The table below lists elastic constant C12, Poisson's ratio and density for 7 crystals of two elements. These are calculated values, obtained with WC using SIESTA 5.4.2.

```
crystal   structure  C12 (GPa)  Poisson's ratio  density (g/cm³)
InPt3    Cu3Au type      185.3           0.3535             18.0
CuAu3    Cu3Au type      173.9           0.3878             17.1
CuPd      CsCl type      162.3           0.3761             10.9
CuO        P4_2/mmc       91.4           0.4491              6.2
Ti3Cu         Pm-3n       81.7           0.3097              5.7
TiCu3         Fm-3m       50.8           0.3525              8.0
MgTe       wurtzite       31.5           0.3678              3.8
```

On the whole, the density rises along with the elastic constant C12: where the elastic constant C12 is higher, the density is usually higher too. An example that does not fit is CuO against TiCu3: 91.4 GPa against 50.8 GPa in elastic constant C12, but 6.2 g/cm³ against 8.0 g/cm³ in density, so the density of CuO is lower.